This memo reports volume per atom and density of states near the Fermi level for 8 crystals of space group P-62m that contain germanium. All values come from r2SCAN calculations in VASP.

| crystal | volume per atom (Å³) | DOS within 0.2 eV of the Fermi level (states/eV per atom) |
|---|---|---|
| Ti3Co3Si2Ge | 13.01 | 0.685 |
| TiCoGe | 13.54 | 0.593 |
| HfRhGe | 16.25 | 0.576 |
| HfFeGe | 14.88 | 0.567 |
| Ti3Pd3Si2Ge | 15.11 | 0.487 |
| Hf3Cu4Ge2 | 15.34 | 0.303 |
| TiReGe | 15.01 | 0.215 |
| Mg2Ge | 19.76 | 0.179 |

The volume per atom and the density of states near the Fermi level mostly move in opposite directions across the table. The trend fails for HfRhGe against TiReGe: HfRhGe leads in volume per atom (16.25 Å³ against 15.01 Å³), but its density of states near the Fermi level is higher (0.576 states/eV per atom against 0.215 states/eV per atom).